# Computed maximum gap near the Fermi level and change in volume per atom for a set of point defects in crystals that contain bismuth

This section reports the maximum gap near the Fermi level and change in volume per atom of 17 point defects in crystals that contain bismuth. The values were calculated with the unnamed code, using r2SCAN+rVV10.

```
crystal     crystal structure                      defect  max. gap near the Fermi level (eV)  change in volume (%)
GeBi4Te7                P-3m1   S-doped, cell of 36 atoms                               0.728                -0.963
Ge2BiSbTe5                R3m  Sc-doped, cell of 36 atoms                               0.222                -0.695
SnBiSbTe4                C2/m  Ag-doped, cell of 42 atoms                               0.499                -2.041
Bi3SbTe6                  R3m  Hf-doped, cell of 40 atoms                               0.610                -0.348
SrAgBiSe3              P2_1/m  Sn-doped, cell of 24 atoms                               0.827                -0.812
BiFeO3                    R3c  Rh-doped, cell of 40 atoms                               1.517                -1.964
Bi2SeO2                I4/mmm  Nb-doped, cell of 25 atoms                               0.924                -2.147
Bi4Sb2Te8S               C2/m  Sn-doped, cell of 30 atoms                               0.326                -1.117
ScAlBi2O6                  R3  Ge-doped, cell of 30 atoms                               1.422                -0.875
BaBiO3                   C2/m                    12.5% As                               0.365                -2.667
Y3BiO3                   C2/m  Se-doped, cell of 28 atoms                               0.430                 4.283
VFeBi            half-Heusler  Ta-doped, cell of 24 atoms                               0.585                 1.079
BiSbTe2Se                  P1  Pb-doped, cell of 30 atoms                               0.478                -0.653
GeBi2Te4                 R-3m                      25% Hg                               0.469                -2.109
SiBi4Te7                P-3m1  Sb-doped, cell of 48 atoms                               0.723                -0.158
AgBiAsI                   R3m                     14.3% S                               0.389                -1.059
Bi3SbTe5Se                 Cm  Ge-doped, cell of 40 atoms                               0.474                -1.269
```

When the change in volume per atom is compared with the maximum gap near the Fermi level across the table, no systematic trend emerges. The smallest maximum gap near the Fermi level was calculated for Sc-doped Ge2BiSbTe5, 0.222 eV, whereas Rh-doped BiFeO3 reaches the largest maximum gap near the Fermi level in the set, 1.517 eV.